# Films that contain copper: band gap, surface energy, electron affinity and ionisation energy

The band gap, surface energy, electron affinity and ionisation energy in this table came from HSE06 calculations run in VASP 6.6.1, one for each of the 10 films that contain copper.

```
crystal          crystal structure    film  band gap (eV)  surface energy (J/m²)  electron affinity (eV)  ionisation energy (eV)
CaCu2S2(11-20)               P-3m1  15.4 Å            2.3                  0.605                     2.4                    4.65
CuWO4(001)                    P2/c  10.0 Å            3.0                  0.903                     5.8                    8.75
Cu2SiSeS2(010)                Imm2  16.5 Å            1.4                  0.261                     3.8                    5.27
AlCu2BS4(100)                  I-4   7.6 Å            2.1                  1.102                     4.1                    6.17
AlCuO2(10-10)             P6_3/mmc  12.3 Å            2.9                  0.949                     2.6                    5.52
Ba2CuP2O8(001)                C2/m  19.8 Å            3.6                  0.324                     3.2                    6.71
Al2CuAgTe4(100)              I-42m  15.2 Å            1.3                  0.733                     4.3                    5.63
Ba2Cu2O3(100)                 C2/m  12.9 Å            3.2                  0.510                     1.2                    4.41
CuScO2(11-20)                 R-3m   9.6 Å            3.6                  1.085                     1.4                    5.06
Cu2SiS3(100)                Cmc2_1  16.2 Å            2.7                  0.160                     3.2                    5.88
```

On the whole, electron affinity and ionisation energy moved together here. Where the electron affinity was larger, the ionisation energy was mostly higher. One exception was Al2CuAgTe4(100) against Ba2CuP2O8(001). Al2CuAgTe4(100) had the larger electron affinity (4.3 eV against 3.2 eV), yet its ionisation energy was lower, 5.63 eV against 6.71 eV. For ionisation energy, the range ran from 4.41 eV for Ba2Cu2O3(100) up to 8.75 eV for CuWO4(001).